Band gaps in crystals that contain carbon

For 15 crystals that contain carbon, the table gives the band gaps as calculated with HSE06@PBE in GPAW. All structures here are relaxed beforehand with r2SCAN. The formula fixes the mean atomic mass, so no calculation enters it.

```json
[
  {"crystal": "LiHC2O2", "structure": "P-1", "band gap (eV)": 4.617, "mean atomic mass (u)": 10.7},
  {"crystal": "CaCO3", "structure": "P321", "band gap (eV)": 7.127, "mean atomic mass (u)": 20.0},
  {"crystal": "K2CO3", "structure": "C2/c", "band gap (eV)": 5.874, "mean atomic mass (u)": 23.0},
  {"crystal": "Si5GeC6", "structure": "P3m1", "band gap (eV)": 2.670, "mean atomic mass (u)": 23.8},
  {"crystal": "KCSN", "structure": "Pbcm", "band gap (eV)": 5.264, "mean atomic mass (u)": 24.3},
  {"crystal": "Si4GeC5", "structure": "Cm", "band gap (eV)": 2.292, "mean atomic mass (u)": 24.5},
  {"crystal": "Si4SnC5", "structure": "Cm", "band gap (eV)": 1.860, "mean atomic mass (u)": 29.1},
  {"crystal": "ZnCS3", "structure": "R-3c", "band gap (eV)": 1.389, "mean atomic mass (u)": 34.7},
  {"crystal": "KSeCN", "structure": "Pbcm", "band gap (eV)": 4.707, "mean atomic mass (u)": 36.0},
  {"crystal": "SrC2", "structure": "I4/mmm", "band gap (eV)": 2.914, "mean atomic mass (u)": 37.2},
  {"crystal": "CsLuC2O6", "structure": "C2/c", "band gap (eV)": 6.547, "mean atomic mass (u)": 42.8},
  {"crystal": "CaAs2C", "structure": "R-3m", "band gap (eV)": 1.110, "mean atomic mass (u)": 50.5},
  {"crystal": "Si3Sn2C", "structure": "P321", "band gap (eV)": 1.021, "mean atomic mass (u)": 55.6},
  {"crystal": "MgSnSeC", "structure": "I2_12_12_1", "band gap (eV)": 0.932, "mean atomic mass (u)": 58.5},
  {"crystal": "HfC", "structure": "zinc blende", "band gap (eV)": 1.060, "mean atomic mass (u)": 95.3}
]
```

CaCO3 has the largest band gap in the table, 7.127 eV, and MgSnSeC has the smallest band gap, 0.932 eV. On the whole, the crystals with the larger band gap have the lower mean atomic mass. The tendency fails for CsLuC2O6 against Si5GeC6: the band gap of CsLuC2O6 is larger (6.547 eV versus 2.670 eV), and still its mean atomic mass is higher (42.8 u versus 23.8 u). On average, the band gap is 6.041 eV for the 4 crystals that contain oxygen and 2.293 eV for the others. Whether all of these crystals can be made remains open, since calculations of this kind do not settle it. Some exist only on paper.